# Crystals of space group P3m1, calculated band gaps

The table lists the band gaps of 9 crystals of space group P3m1, calculated with PBE+D3 in PySCF. Structures had been relaxed with PBE before these calculations. No calculation lies behind the mean atomic mass. The formula fixes it.

```
crystal	mean atomic mass (u)	band gap (eV)
In2AsP	84	0.000
K2Pb2SbP	108	0.332
Al2AsP	40	1.779
AlGa3P4	45	1.406
GaAlN2	31	2.619
K2Cd2SbP	76	0.000
Ga2AsP	61	0.657
Ga3AlAs4	67	0.397
In2SbP	96	0.000
```

Band gap drops steadily down the group: Al2AsP 1.779 eV, Ga2AsP 0.657 eV, In2AsP 0.000 eV. Mean atomic mass and band gap tend to move in opposite directions in this table. The tendency fails for K2Pb2SbP and In2AsP. Although K2Pb2SbP has the higher mean atomic mass (108 u against 84 u), its band gap is larger (0.332 eV against 0.000 eV). For the 4 crystals that contain aluminium, the mean band gap is 1.550 eV, against 0.198 eV for the others.